Computed bulk modulus and mean nearest-neighbour distance of crystals of space group P-6m2

The table lists the bulk modulus and mean nearest-neighbour distance of 10 crystals of space group P-6m2, calculated with r2SCAN in the unnamed code.

```
crystal    bulk modulus (GPa)  mean nearest-neighbour distance (Å)
TiNbAlC                 169.6                                2.316
K2ZnCdBi2                21.1                                3.130
SiGe                     84.4                                2.382
TaMo3N4                 364.1                                2.171
VMo3N4                  365.4                                2.134
AlAg                     98.7                                2.800
VW2N3                   377.6                                2.136
SiSn                     63.2                                2.487
NbMo3N4                 357.6                                2.169
ScCdSi                   81.0                                2.713
```

The largest and smallest values of bulk modulus are found for VW2N3 (377.6 GPa) and K2ZnCdBi2 (21.1 GPa) respectively. Crystals with a higher bulk modulus tend to have a smaller mean nearest-neighbour distance, though not without exception. AlAg is an exception to this: its bulk modulus is higher than that of SiSn (98.7 GPa against 63.2 GPa), yet its mean nearest-neighbour distance is larger (2.800 Å against 2.487 Å). Splitting the table, the 4 crystals that contain nitrogen give a mean bulk modulus of 366.2 GPa and the others a mean of 86.3 GPa.